Calculated change in volume per atom, substitution energy and maximum gap near the Fermi level for iodine-doped crystals that contain sulfur

The table below lists change in volume per atom, substitution energy and maximum gap near the Fermi level for 12 iodine-doped crystals that contain sulfur. All values were calculated with r2SCAN+D3(BJ) in VASP 6.6.1.

| crystal | crystal structure | defect | change in volume (%) | substitution energy (eV) | max. gap near the Fermi level (eV) |
|---|---|---|---|---|---|
| ZrTiSeS3 | P3m1 | I-doped, cell of 24 atoms | 2.3 | 0.050 | 0.443 |
| ZrSnSeS3 | P3m1 | I-doped, cell of 24 atoms | 1.5 | 0.306 | 0.817 |
| PtSnSe2S2 | Pm | I-doped, cell of 24 atoms | 2.5 | 0.383 | 0.619 |
| ZrHf2SeS5 | P3m1 | I-doped, cell of 36 atoms | 0.9 | 0.607 | 1.012 |
| HfSnSe2S2 | P3m1 | I-doped, cell of 24 atoms | 3.0 | 1.077 | 0.885 |
| Sb2S3 | Pnma | I-doped, cell of 40 atoms | 2.6 | 1.122 | 1.139 |
| W4TeSe6S | P3m1 | I-doped, cell of 48 atoms | −0.3 | 1.161 | 0.672 |
| Hf2PtS6 | P-3m1 | I-doped, cell of 36 atoms | 2.1 | 1.189 | 0.851 |
| Al8Se7S | Pm | I-doped, cell of 32 atoms | 1.3 | 1.515 | 0.600 |
| Mo2Se3S | P3m1 | I-doped, cell of 24 atoms | 1.7 | 1.698 | 0.544 |
| Ga3InS4 | P3m1 | I-doped, cell of 32 atoms | 3.1 | 1.700 | 1.164 |
| Ga2SeS | R3m | I-doped, cell of 28 atoms | 1.4 | 2.038 | 1.615 |

No clear link between the change in volume per atom and the maximum gap near the Fermi level appears in these results. Defects are taken as neutral, and atoms are exchanged with the pure elements in the energies given.